The table lists the mean nearest-neighbour distance, minimum direct gap and density of 11 crystals that contain scandium, calculated with PBEsol in VASP 6.6.1. Unlike the other columns, the mean atomic mass follows from the formula alone.

```
crystal,structure,mean nearest-neighbour distance (Å),minimum direct gap (eV),mean atomic mass (u),density (g/cm³)
Sc2Ga3Sb5,Imm2,2.69,0.679,91,4.83
Sc3Al3Ga2P8,Cmm2,2.40,0.771,38,2.82
Sc3GaIn3N7,R3m,2.24,0.871,46,6.66
Y3Sc2B3N8,Pm,1.79,0.946,31,3.93
Sc2GaB3N6,Cm,1.63,1.078,23,3.80
Y2Sc2GaN5,Cm,2.17,1.083,41,5.49
Y2Sc2GaInN6,C2,2.20,1.435,45,6.03
Sc2PbS4,Pnma,2.61,1.625,61,4.81
ScCN2F,Cmcm,1.56,1.815,21,3.34
Sc5BN6,R32,1.86,2.034,27,3.62
ScOF,P2_1/c,2.08,4.654,27,3.90
```

Across the table, Sc2Ga3Sb5 is at the top end of the mean nearest-neighbour distance range with 2.69 Å, and ScCN2F is at the bottom end with 1.56 Å. There is a positive tendency: where the mean atomic mass is higher, the mean nearest-neighbour distance is usually larger. Y2Sc2GaInN6 is an exception to this: its mean atomic mass is higher than that of Sc3Al3Ga2P8 (45 u against 38 u), yet its mean nearest-neighbour distance is smaller (2.20 Å against 2.40 Å).